Computed minimum direct gaps for a set of crystals of three elements

Calculations with HSE06, carried out in PySCF, gave the minimum direct gaps of 6 crystals of three elements shown in the table. Structural relaxation had been carried out beforehand with PBE, and those structures were used without change. The values of mean atomic mass were taken from the formulas and were not part of the computed results.

```
crystal  structure  minimum direct gap (eV)  mean atomic mass (u)
Pb2TeSe       R-3m                     0.82                155.24
In3AsP2       P3m1                     0.54                 80.22
RuAsP       Pmn2_1                     1.59                 68.99
CdZnS2       P-4m2                     2.14                 60.48
ScIn3N4      P-43m                     1.88                 55.68
Al2SeS      Pmn2_1                     2.49                 41.25
```

On the whole, the minimum direct gap and the mean atomic mass moved in opposite directions: crystals whose minimum direct gap was larger mostly had a lower mean atomic mass. For Pb2TeSe and In3AsP2, the relation was reversed: Pb2TeSe had the larger minimum direct gap (0.82 eV, compared with 0.54 eV), yet its mean atomic mass (155.24 u) was higher than that of In3AsP2 (80.22 u). With 2.49 eV, Al2SeS showed the largest minimum direct gap of all entries. At the other end, the minimum direct gap of In3AsP2 was 0.54 eV.